The following table gives the minimum direct gap, lattice parameter a and density for 6 crystals of space group I-4. The values are results of r2SCAN+rVV10 calculations run in VASP 6.6.1. Unlike the other columns, the mean atomic mass is derived from the formula alone and not from the calculations.

| crystal | mean atomic mass (u) | minimum direct gap (eV) | a (Å) | density (g/cm³) |
|---|---|---|---|---|
| Ga2HgTe4 | 121.5 | 1.115 | 6.15 | 6.31 |
| AlPSe4 | 62.3 | 1.954 | 5.80 | 4.00 |
| Ga2HgSe4 | 93.7 | 1.385 | 5.76 | 6.08 |
| AlGaAu2S4 | 77.4 | 0.830 | 5.61 | 6.20 |
| Ga2HgS4 | 66.9 | 2.066 | 5.54 | 4.96 |
| AlPO4 | 20.3 | 6.517 | 4.91 | 2.29 |

Crystals with a higher mean atomic mass tend to have a higher density as well, although the relation is not strict. The trend does not hold for all pairs. The mean atomic mass of Ga2HgSe4 is higher than that of AlGaAu2S4 (93.7 u against 77.4 u), but its density is lower (6.08 g/cm³ against 6.20 g/cm³). For reference, density equals mean atomic mass over volume per atom. When mass is expressed in u and volume in Å³, the factor 1.6605 converts the quotient to g/cm³.